This table gives calculated values of density of states near the Fermi level, density and formation energy for 12 crystals of space group P3m1. The calculations were done with PBEsol in VASP.

\begin{tabular}{lrrr}
\hline
crystal & DOS within 0.2 eV of the Fermi level (states/eV per atom) & density (g/cm³) & formation energy (eV/atom) \\
\hline
NbSnPbC & 0.7 & 8.5 & 0.6883 \\
AlBBiAs & 0.4 & 6.6 & 0.2948 \\
Si2Ge3Sn3 & 0.1 & 5.0 & 0.0930 \\
Fe3Co5 & 1.2 & 9.4 & 0.0475 \\
Co3Ni4Cu & 1.1 & 9.4 & 0.0261 \\
GaAuSe2 & 0.3 & 7.0 & -0.1838 \\
GaInTeSe & 0.3 & 5.4 & -0.2225 \\
Al2GaAs2N & 0.1 & 4.2 & -0.2564 \\
CoNiPdSi6 & 0.2 & 5.3 & -0.4485 \\
ZrW2MoN4 & 0.4 & 12.2 & -0.7368 \\
TiNbN2 & 0.7 & 5.7 & -1.1894 \\
ZrHfTiN3 & 0.3 & 9.2 & -1.9418 \\
\hline
\end{tabular}

The density ranges from 4.2 g/cm³ for Al2GaAs2N up to 12.2 g/cm³ for ZrW2MoN4. As a rule, crystals with a higher density of states near the Fermi level also have a higher density, though there are exceptions. Compared with ZrHfTiN3, TiNbN2 has the higher density of states near the Fermi level (0.7 states/eV per atom against 0.3 states/eV per atom), yet its density of 5.7 g/cm³ is lower than the 9.2 g/cm³ of ZrHfTiN3. The 3 crystals that contain gallium have a mean density of 5.5 g/cm³, while the rest have a mean of 7.9 g/cm³.

It is worth remembering that not all of these crystals need to be makeable, and calculations of this kind cannot tell us which are. Some exist only on paper.